### Results for crystals with the rock-salt structure: refractive index at 589 nm, lattice parameter a and Poisson's ratio

The refractive index at 589 nm, lattice parameter a and Poisson's ratio reported here for 9 crystals with the rock-salt structure are calculated values. They were obtained with GPAW 26.7.0, using PBEsol.

```
crystal  refractive index at 589 nm   a (Å)  Poisson's ratio
ZrN                            0.18  4.5440             0.25
VN                             0.82  4.0882             0.28
MgO                            1.81  4.2179             0.19
CdO                            2.71  4.6864             0.35
SnTe                           3.13  6.2781             0.23
ZnS                            3.48  5.0169             0.28
ZnSe                           3.61  5.2678             0.29
SnSe                           4.53  5.9449             0.27
PbSe                           5.83  6.0956             0.27
```

The highest refractive index at 589 nm in the table is found for PbSe, at 5.83, and the lowest for ZrN, at 0.18. Where the lattice parameter a is larger, the refractive index at 589 nm is mostly higher too. This trend is not followed by SnTe and ZnSe. For SnTe, the lattice parameter a is 6.2781 Å and the refractive index at 589 nm is 3.13, while for ZnSe they are 5.2678 Å and 3.61. Thus the lattice parameter a of SnTe is larger, but its refractive index at 589 nm is lower. The mean refractive index at 589 nm amounts to 4.66 for the 3 crystals that contain selenium and to 2.02 for all other crystals in the table.